For 11 platinum-doped crystals, the maximum atomic spin moment and maximum gap near the Fermi level were calculated with HSE06. The program used was VASP. The table below shows the results. The structures used here are not relaxed with the same method. They were relaxed earlier with r2SCAN.

```
crystal	crystal structure	defect	max. spin moment of an atom (μB)	max. gap near the Fermi level (eV)
BiFeO3	R3c	Pt-doped, cell of 40 atoms	4.1	1.9
Ba6Ni5O15	R32	Pt-doped, cell of 26 atoms	1.7	2.2
SrNi4O8	R-3m	Pt-doped, cell of 26 atoms	1.7	0.8
GaN	zinc blende	Pt-doped, cell of 54 atoms	1.4	1.6
MgO	rock salt	Pt-doped, cell of 54 atoms	1.3	3.0
ZnO	wurtzite	Pt-doped, cell of 36 atoms	1.3	1.7
ZnS	P6_3mc	Pt-doped, cell of 32 atoms	1.0	1.1
WO3	P4/nmm	Pt-doped, cell of 32 atoms	0.8	1.6
RhBO3	R-3c	Pt-doped, cell of 40 atoms	0.6	1.5
Al2O3	R-3c	Pt-doped, cell of 40 atoms	0.6	2.5
LiNbO3	R3c	Pt-doped, cell of 40 atoms	0.4	2.1
```

Of all crystals in the table, Pt-doped MgO has the largest maximum gap near the Fermi level and Pt-doped SrNi4O8 the smallest. The maximum atomic spin moment does not follow the maximum gap near the Fermi level in any clear way for these crystals.